## The density of states near the Fermi level and formation energy of crystals of four elements

The following table lists 9 crystals of four elements together with their density of states near the Fermi level and formation energy, values that were obtained from PBE calculations carried out in VASP 6.6.1. The column of mean atomic masses stands apart from the rest, as these values follow from the formula rather than from the calculations.

| crystal | mean atomic mass (u) | DOS within 0.2 eV of the Fermi level (states/eV per atom) | formation energy (eV/atom) |
|---|---|---|---|
| Ba2NaOsO6 (Fm-3m) | 58.4 | 0.5 | -1.997 |
| Zr2Hf2C3N (R3m) | 73.7 | 0.2 | -1.207 |
| Zn2CdCu2O5 (R3m) | 45.0 | 0.6 | -0.883 |
| Sr2AgAuAs2 (P-6m2) | 105.0 | 0.0 | -0.865 |
| CaCuGeSe3 (P-6) | 68.9 | 0.4 | -0.521 |
| HfTaZnPt (P4mm) | 155.0 | 0.9 | -0.326 |
| ZnCu3Se3S (Pm) | 65.6 | 0.8 | -0.252 |
| Hg2Sn2TeS3 (Pmmm) | 107.8 | 0.3 | -0.171 |
| InCu2AuSn2 (I4mm) | 112.7 | 0.4 | -0.003 |

No clear relation between the mean atomic mass and the density of states near the Fermi level emerges from these results. Of all the crystals listed, HfTaZnPt shows the highest density of states near the Fermi level (0.9 states/eV per atom), while the lowest density of states near the Fermi level belongs to Sr2AgAuAs2 (0.0 states/eV per atom).